Using UPET with PET-OMAD-S, density, longitudinal speed of sound, Young's modulus and Debye temperature were computed for 9 crystals of three elements, and these values make up the table below.

\begin{tabular}{lrrrr}
\hline
crystal & density (g/cm³) & longitudinal speed of sound (km/s) & Young's modulus (GPa) & elastic Debye temperature (K) \\
\hline
ZrSn3O8 (R-3) & 7.067 & 6.924 & 247 & 542.7 \\
ZrZnIr2 (Heusler) & 14.623 & 4.560 & 187 & 292.8 \\
HfPdSn (half-Heusler) & 10.819 & 4.353 & 138 & 266.9 \\
Li3BiSe4 (Cmmm) & 5.588 & 3.750 & 61 & 251.0 \\
Sr5Ge3H (I4/mcm) & 4.356 & 3.715 & 51 & 237.6 \\
Cu4Br3Cl (P-43m) & 5.250 & 3.676 & 31 & 177.6 \\
Ba2PCl (R-3m) & 4.141 & 3.485 & 40 & 199.2 \\
GaIn2Se3 (P-3m1) & 6.377 & 3.435 & 52 & 205.6 \\
CaPb3Se4 (Pm-3m) & 7.299 & 3.301 & 61 & 197.7 \\
\hline
\end{tabular}

- Of all entries, ZrSn3O8 shows the highest longitudinal speed of sound (6.924 km/s), while CaPb3Se4 shows the lowest (3.301 km/s).
- Next, set Debye temperature against longitudinal speed of sound. On the whole, the crystals with a higher Debye temperature are those with a higher longitudinal speed of sound.
- GaIn2Se3 runs against this trend. Its Debye temperature is higher than that of Cu4Br3Cl (205.6 K against 177.6 K), yet its longitudinal speed of sound is lower (3.435 km/s against 3.676 km/s).
- Among the crystals, 3 contain selenium. Their mean longitudinal speed of sound is 3.495 km/s, while that of the others is 4.452 km/s.